Using PBEsol in VASP, we calculate the mean nearest-neighbour distance, density and band gap for each of 14 crystals that contain yttrium. The table shows the values.

```
crystal      structure  mean nearest-neighbour distance (Å)  density (g/cm³)  band gap (eV)
LaLu4Y3O12          Pm                               2.1946            7.944           4.32
YNbO4           P4/nbm                               1.9597            5.711           3.61
Y2Sc4AlGaN8       Fmmm                               2.1842            5.127           0.36
YGaIn2Te6        P-6m2                               2.8841            5.613           0.00
LaYSb2          P4/mmm                               3.1429            6.275           0.00
YScGa2N4         P-42m                               2.0355            5.024           1.25
CaY2TeSe3           Pm                               2.8555            4.768           0.89
Lu2YAlO6          I4/m                               1.9834            7.911           2.90
Y2MgO4          I4/mmm                               2.0216            5.357           3.05
NaYCu5Ir5         Cmm2                               2.5292           12.430           0.00
CaYGaO4           I4mm                               2.0139            5.271           3.73
LuY2Cd3          P-3m1                               3.1529            7.760           0.00
La2YAlO6        P4/mmm                               2.1051            6.159           1.70
YPd3Ge            P4mm                               2.5055            8.976           0.00
```

As a tendency, the table pairs a larger band gap with a smaller mean nearest-neighbour distance. LaLu4Y3O12 and Lu2YAlO6 go against this tendency: LaLu4Y3O12 has the larger band gap (4.32 eV against 2.90 eV), yet its mean nearest-neighbour distance is larger, 2.1946 Å against 1.9834 Å. A second exception involves CaY2TeSe3 and YPd3Ge: CaY2TeSe3 has the larger band gap (0.89 eV against 0.00 eV), yet its mean nearest-neighbour distance is larger than that of YPd3Ge (2.8555 Å against 2.5055 Å). Of all entries, LuY2Cd3 shows the largest mean nearest-neighbour distance (3.1529 Å) and YNbO4 the smallest mean nearest-neighbour distance (1.9597 Å). Whether all of these crystals can be made lies outside what such calculations show, and some are known only on paper.